## Computed minimum direct gaps for crystals of space group Pm

For 6 crystals of space group Pm, the minimum direct gaps were obtained from r2SCAN calculations in VASP and are collected in the following table. Prior to these calculations, all structures were relaxed at the rVV10 level. The mean atomic mass was obtained from the formula and not from the calculations.

| crystal | mean atomic mass (u) | minimum direct gap (eV) |
|---|---|---|
| Ge4Se3S | 69.94 | 1.373 |
| Ge4TeSeS2 | 70.15 | 0.952 |
| Sn4TeSeS2 | 93.19 | 0.909 |
| Ge2Sn2TeSe2S | 87.54 | 0.902 |
| Ge3SnTe2Se2 | 93.72 | 0.818 |
| Pb4TeSeS2 | 137.44 | 0.686 |

The minimum direct gap ranges from 0.686 eV for Pb4TeSeS2 to 1.373 eV for Ge4Se3S. Crystals with a higher mean atomic mass tend to have a smaller minimum direct gap. Contrary to this tendency, Sn4TeSeS2 has a higher mean atomic mass than Ge2Sn2TeSe2S (93.19 u against 87.54 u), while its minimum direct gap is larger (0.909 eV against 0.902 eV). Down the group, the minimum direct gap decreases monotonically: Ge4TeSeS2 0.952 eV, Sn4TeSeS2 0.909 eV, Pb4TeSeS2 0.686 eV.